The table lists distance to the site's neighbours and change in volume per atom for 9 point defects in crystals that contain zinc, calculated with PBE in VASP.

| crystal | crystal structure | defect | mean distance to neighbours (Å) | change in volume (%) |
|---|---|---|---|---|
| Zn2GeSnO6 | R3 | Sb-doped, cell of 40 atoms | 2.033 | 3.29 |
| ZnPt5P | P4/mmm | S-doped, cell of 28 atoms | 2.471 | 0.30 |
| Zn2CdS3 | P3m1 | Cu-doped, cell of 36 atoms | 2.345 | -0.62 |
| ZnAu2SiO4 | P-3m1 | P-doped, cell of 32 atoms | 2.251 | -11.57 |
| ZnSiO3 | R32 | 25% Ga | 2.025 | 3.39 |
| MgZnW2O8 | P2 | N-doped, cell of 24 atoms | 1.868 | 0.89 |
| Zn3CdO4 | P3m1 | 6.25% N | 1.976 | -0.19 |
| ZnS | P6_3mc | 12.5% Sb | 2.647 | 4.16 |
| MgZnSe2 | P3m1 | I-doped, cell of 36 atoms | 2.964 | 3.18 |

The largest value of distance to the site's neighbours is found for I-doped MgZnSe2, the smallest for N-doped MgZnW2O8. The two values are 2.964 Å and 1.868 Å. Sorting the entries by distance to the site's neighbours does not produce any recognizable order in change in volume per atom. For the subset of 5 crystals that contain oxygen, the average distance to the site's neighbours is 2.031 Å. The complementary subset averages 2.607 Å.